# Table of effective hole mass, effective electron mass and volume per atom for crystals of three elements

The effective hole mass, effective electron mass and volume per atom in this table were calculated for 10 crystals of three elements with r2SCAN. The calculations were run in VASP. The mean atomic mass is included for comparison. It follows from the formula and was not calculated.

```
crystal	mean atomic mass (u)	hole mass (mₑ)	electron mass (mₑ)	volume per atom (Å³)
ZrSnS4 (Pc)	56.36	0.645	0.640	21.3
Li2PtCl6 (Fm-3m)	46.85	2.105	0.566	23.8
Lu2Si2O7 (C2/m)	47.10	2.701	0.479	12.6
Si3Sn2C (P321)	55.61	0.372	0.399	20.1
BaSbH (R3m)	86.70	0.271	0.391	30.8
RbAgCl2 (P-3m1)	66.06	1.659	0.377	27.4
NaAgBr2 (P3m1)	72.67	1.158	0.317	25.1
AuIrTe2 (R-3m)	161.10	0.780	0.277	27.2
RbGeI3 (R3m)	107.76	0.150	0.273	43.4
GaAlSb2 (P-4m2)	85.06	0.129	0.127	29.2
```

The effective electron mass and the mean atomic mass tend to move in opposite directions: a larger effective electron mass usually comes with a lower mean atomic mass. For ZrSnS4 (effective electron mass 0.640 mₑ, mean atomic mass 56.36 u) and Lu2Si2O7 (effective electron mass 0.479 mₑ, mean atomic mass 47.10 u), the tendency fails: the larger effective electron mass belongs to ZrSnS4, yet its mean atomic mass is higher. AuIrTe2 and RbGeI3 differ little in effective electron mass (0.277 mₑ and 0.273 mₑ) but clearly in mean atomic mass (161.10 u and 107.76 u).